A table of maximum gap near the Fermi level and change in volume per atom for point defects in crystals that contain germanium

To get a feel for how such data can be read, we start from a table of 9 point defects in crystals that contain germanium. Their maximum gap near the Fermi level and change in volume per atom were calculated with r2SCAN in GPAW 26.7.0.

| crystal | crystal structure | defect | max. gap near the Fermi level (eV) | change in volume (%) |
|---|---|---|---|---|
| Si2Ge3 | Cm | 25% B | 0.21 | −8.10 |
| Si11Ge | P-4m2 | 9.09% B | 0.25 | −6.93 |
| SiGe | P-6m2 | 6.25% P | 0.47 | −0.64 |
| Ru4Si3Ge | R3 | As-doped, cell of 32 atoms | 0.25 | 0.35 |
| Si5Ge7 | R3 | Al-doped, cell of 24 atoms | 0.30 | 0.99 |
| CdGeP2 | I-42d | 12.5% In | 1.02 | 1.00 |
| Ge3N4 | Fd-3m | 12.5% C | 1.66 | 2.03 |
| GeC | zinc blende | 6.25% P | 1.29 | 3.53 |
| SiGe2SnO8 | C2/m | 12.5% Cl | 1.25 | 20.12 |

Reading down the column, we find that the change in volume per atom is largest for SiGe2SnO8 with 12.5% Cl, at 20.12 %, and smallest for Si2Ge3 with 25% B, at −8.10 %. As a rule of thumb for this table, a larger change in volume per atom mostly comes with a larger maximum gap near the Fermi level, even if not every pair of crystals follows it. The comparison of SiGe2SnO8 with 12.5% Cl with Ge3N4 with 12.5% C goes against the trend. Although SiGe2SnO8 with 12.5% Cl has the larger change in volume per atom of the two, 20.12 % rather than 2.03 %, its maximum gap near the Fermi level is smaller: 1.25 eV against 1.66 eV. Looking only at the change in volume per atom, we could hardly tell Al-doped Si5Ge7 (0.99 %) from CdGeP2 with 12.5% In (1.00 %). Their maximum gap near the Fermi level, on the other hand, is clearly different, with 0.30 eV and 1.02 eV.